**Mean nearest-neighbour distance and work function of films with (100) faces**

For 10 films with (100) faces, this entry gives mean nearest-neighbour distance and work function as obtained from PBEsol calculations in GPAW.

| crystal | crystal structure | film | mean nearest-neighbour distance (Å) | work function (eV) |
|---|---|---|---|---|
| Al2Cu(100) | I4/mcm | 12.0 Å | 2.497 | 4.410 |
| NbAs2(100) | C2/m | 12.2 Å | 2.610 | 4.688 |
| Al2Ga(100) | C2/m | 14.0 Å | 2.830 | 4.180 |
| Zr2TiCoSi4(100) | – | 7 Å, Co at the surface | 2.442 | 4.195 |
| RuAs2(100) | Pnnm | 5.4 Å | 2.355 | 4.759 |
| WSiGe(100) | C2/m | 12.4 Å | 2.591 | 4.540 |
| Hf3Ge2(100) | P4/mbm | 14.2 Å | 2.688 | 3.947 |
| Ta9Ga4Cd2(100) | – | 10 Å, Cd at the surface | 2.632 | 4.463 |
| IrO2(100) | rutile | 11.2 Å | 1.946 | 6.058 |
| RuB2(100) | Pmmn | 5.7 Å | 1.852 | 5.150 |

The work function ranges from 3.947 eV for Hf3Ge2(100) to 6.058 eV for IrO2(100). Crystals with a larger mean nearest-neighbour distance tend to have a smaller work function. Against the trend, NbAs2(100) combines a larger mean nearest-neighbour distance than Zr2TiCoSi4(100) (2.610 Å versus 2.442 Å) with a larger work function (4.688 eV versus 4.195 eV).